For 17 films with (010) faces, the surface energy and mean nearest-neighbour distance were calculated with PET-MAD-S 1.6 using UPET, and the results are given in the table.

```
crystal         crystal structure    film  surface energy (J/m²)  mean nearest-neighbour distance (Å)
K2SiPbTe4(010)               C2/m   4.2 Å                   0.01                               2.8637
AuPtSn8(010)                 C222   5.9 Å                   0.34                               2.7766
Hf2Nb3(010)                  Fmmm   4.9 Å                   1.92                               2.7338
Cd3Te2Se(010)                Imm2  13.8 Å                   0.27                               2.7040
CuAuSn2(010)                 Imm2   5.2 Å                   0.98                               2.6319
Nb2AsP(010)                  Imm2   6.8 Å                   2.50                               2.5128
GaAlAs2(010)                   Cm   8.0 Å                   0.76                               2.4346
GaIn2AsP2(010)                 Cc   6.2 Å                   0.72                               2.4217
Zn2SeS(010)                Pmc2_1   6.8 Å                   0.40                               2.3402
YSc2In2N5(010)               Imm2   6.9 Å                   1.12                               2.2669
HfTaNbC3(010)                Imm2   9.0 Å                   1.62                               2.1659
TaNb2CN2(010)                Imm2   8.8 Å                   1.35                               2.1282
ZrHfO4(010)                P2_1/m   7.1 Å                   1.23                               2.0188
Al2PN(010)                     Cm  10.4 Å                   0.99                               1.9757
FeNiB2(010)                P2_1/m   4.5 Å                   2.98                               1.8995
KClO3(010)                 P2_1/m  14.0 Å                   0.24                               1.7364
NaNO2(010)                   Imm2  10.8 Å                   0.42                               1.5274
```

Values of the surface energy range from 0.01 J/m² for K2SiPbTe4(010) to 2.98 J/m² for FeNiB2(010). Within this set, the mean nearest-neighbour distance cannot be inferred from the surface energy, as no clear trend connects the two. A similar surface energy does not imply a similar mean nearest-neighbour distance, as shown by CuAuSn2(010) (0.98 J/m², 2.6319 Å) and Al2PN(010) (0.99 J/m², 1.9757 Å). When the table is divided into the 4 crystals that contain niobium and the others, mean surface energies of 1.85 J/m² and 0.80 J/m² are found, respectively.